Each row holds one of 6 crystals that contain platinum. The columns give Fermi velocity and mean nearest-neighbour distance. The values come from calculations with PBE in the unnamed plane-wave code.

\begin{tabular}{lrrr}
\hline
crystal & structure & mean Fermi velocity (×10⁵ m/s) & mean nearest-neighbour distance (Å) \\
\hline
CoNiPdPt & Pmmm & 2.7 & 2.637 \\
ZnCoPdPt & Pmm2 & 2.8 & 2.648 \\
PdPt2 & P-3m1 & 3.4 & 2.792 \\
FeCuAuPt & Pmm2 & 3.8 & 2.674 \\
NiPtTe2 & P-3m1 & 5.1 & 2.717 \\
BaZnGaPt & R3m & 5.3 & 2.782 \\
\hline
\end{tabular}

In most pairs of crystals, the one with the higher Fermi velocity also has the larger mean nearest-neighbour distance. One exception is NiPtTe2. Its Fermi velocity of 5.1 ×10⁵ m/s exceeds the 3.4 ×10⁵ m/s of PdPt2. Its mean nearest-neighbour distance, 2.717 Å, is nevertheless smaller than the 2.792 Å of PdPt2.